## Calculated maximum instantaneous d-shell moment and maximum lasting d-shell moment for crystals that contain sulfur

The table lists the maximum instantaneous d-shell moment and maximum lasting d-shell moment of 7 crystals that contain sulfur, calculated with PBEsol+DMFT in w2dynamics 1.1.5 on the bands of Quantum ESPRESSO 7.5. The calculations start from structures already relaxed with r2SCAN. The calculations assume a paramagnet at 600 K. The formula alone fixes the mean atomic mass, so it is not a calculated result.

| crystal | max. instantaneous moment of a d shell (μB) | max. lasting moment of a d shell (μB) | mean atomic mass (u) |
|---|---|---|---|
| LuNbS4 (I4_1/a) | 1.6 | 0.048 | 66.02 |
| FeCu3Se2S2 (Cmm2) | 2.7 | 2.322 | 58.57 |
| VZnCu2S4 (I-4) | 2.1 | 1.273 | 46.46 |
| CoNiS2 (R-3m) | 1.3 | 1.013 | 45.44 |
| ScMn3S4 (Pm-3m) | 4.4 | 4.332 | 42.25 |
| TiS (WC type) | 1.6 | 0.050 | 39.96 |
| TiS2 (P4_2/mnm) | 1.5 | 0.045 | 37.33 |

The maximum lasting d-shell moment ranges from 0.045 μB for TiS2 to 4.332 μB for ScMn3S4. A larger maximum lasting d-shell moment tends to go with a larger maximum instantaneous d-shell moment. CoNiS2 and LuNbS4 go against this tendency: CoNiS2 has the larger maximum lasting d-shell moment (1.013 μB against 0.048 μB), yet its maximum instantaneous d-shell moment is smaller (1.3 μB against 1.6 μB).